## Films that contain aluminium and their ionisation energy and minimum direct gap

Here we collect 8 films that contain aluminium. For each one the table gives the ionisation energy and minimum direct gap, calculated with PBEsol using VASP.

```
crystal            crystal structure                     film  ionisation energy (eV)  minimum direct gap (eV)
YAlO3(100)                      Pnma                   10.7 Å                   6.340                      3.6
Li2AlCuAs2(11-20)                R3m                    4.1 Å                   3.887                      1.1
ScAl3O6(100)                       –  12 Å, Sc at the surface                   6.615                      4.7
Al2InP3(11-20)                  P3m1                    7.9 Å                   5.602                      1.5
GaAlN2(11-20)                   P3m1                    6.3 Å                   5.904                      2.2
LaAlTe3(100)                   I-4m2                    8.8 Å                   5.606                      0.5
Al5As2P3(100)                   Imm2                    7.9 Å                   5.616                      1.3
Al4GaP5(100)                     I-4                   17.3 Å                   5.578                      1.1
```

The ionisation energy ranges from 3.887 eV for Li2AlCuAs2(11-20) up to 6.615 eV for ScAl3O6(100). On the whole, a higher ionisation energy goes with a larger minimum direct gap in this table. Expect some exceptions. The tendency does not hold for LaAlTe3(100) and Li2AlCuAs2(11-20). The ionisation energy of LaAlTe3(100) is 5.606 eV and that of Li2AlCuAs2(11-20) is 3.887 eV, but the minimum direct gap of LaAlTe3(100) (0.5 eV) is smaller than that of Li2AlCuAs2(11-20) (1.1 eV).